Below are 17 phosphorus-doped crystals with their substitution energy and maximum gap near the Fermi level. I computed every value in VASP 6.6.1 at the PBEsol level.

```
crystal       crystal structure                            defect  substitution energy (eV)  max. gap near the Fermi level (eV)
TiSiGeSnO8                 Imm2         P-doped, cell of 36 atoms                     6.224                                0.57
Bi2SO2                   I4/mmm         P-doped, cell of 25 atoms                     5.441                                0.41
SiGeO4                     P2_1         P-doped, cell of 24 atoms                     5.284                                1.49
MgZn7O8                    P3m1         P-doped, cell of 48 atoms                     4.745                                0.22
BaAl2Se2S2                 Cccm         P-doped, cell of 28 atoms                     2.937                                2.36
ZnS                         R3m         P-doped, cell of 30 atoms                     2.401                                1.81
Cu7AgO4                    P2/m         P-doped, cell of 24 atoms                     2.166                                0.20
Zn6Se5S                    P3m1         P-doped, cell of 48 atoms                     2.163                                1.30
Si5SnC6                      R3         P-doped, cell of 48 atoms                     2.020                                2.09
ZrSn3S8                    R-3m         P-doped, cell of 24 atoms                     1.950                                0.49
Si5PbC6                      Cm         P-doped, cell of 24 atoms                     1.852                                0.44
Pb2TeS                     R-3m         P-doped, cell of 28 atoms                     1.593                                0.37
Sb2Te2Se                      –  P-doped, sheet, cell of 35 atoms                     0.997                                0.76
Ti2Pt2SiGe                  R3m         P-doped, cell of 24 atoms                     0.942                                0.90
Cu6Hg3As4S12                 R3         P-doped, cell of 25 atoms                     0.818                                0.30
Sr2Ca2BiSbO                I4mm         P-doped, cell of 35 atoms                    −0.261                                0.70
BaSi2                      Pnma         P-doped, cell of 24 atoms                    −0.287                                0.64
```

Knowing the maximum gap near the Fermi level of a crystal in this table tells little about its substitution energy. I find the highest substitution energy for P-doped TiSiGeSnO8 (6.224 eV) and the lowest substitution energy for P-doped BaSi2 (−0.287 eV). Of the crystals in the table, 6 contain oxygen. Their mean substitution energy is 3.933 eV, while the others average 1.581 eV. The defects are neutral, and their energies are for atoms exchanged with the pure elements.